Volume per atom, net spin moment per atom and density across a set of crystals of three elements

We calculated the volume per atom, net spin moment per atom and density of 7 crystals of three elements with vdW-DF-cx, using SIESTA. The results are shown in the table below. We should keep in mind that the mean atomic mass is not a calculated result. It is simply read off from the formula.

```
crystal            volume per atom (Å³)  net moment per atom (μB)  mean atomic mass (u)  density (g/cm³)
ZrVO4 (P-4m2)                     10.21                     0.167                    34            5.590
VCrO3 (R3c)                        9.53                     0.000                    30            5.260
K2IrF6 (P-3m1)                    14.85                     0.111                    43            4.774
TiIrBr6 (C2/c)                    26.29                     0.125                    90            5.682
TiCo2Sn (Heusler)                 13.67                     0.428                    71            8.636
Mn2SbCl (P4mm)                    21.81                     0.000                    67            5.083
Fe4Te3Se (P4mm)                   20.15                     1.072                    86            7.058
```

As a rule, crystals with a larger volume per atom also have a higher mean atomic mass, though the rule does not hold in every case. We can see an exception when we compare K2IrF6 with TiCo2Sn. K2IrF6 has the larger volume per atom (14.85 Å³ against 13.67 Å³), and yet its mean atomic mass of 43 u is lower than the 71 u of TiCo2Sn. The volume per atom spans a range from 9.53 Å³ for VCrO3 up to 26.29 Å³ for TiIrBr6. These are the smallest and largest values in the table.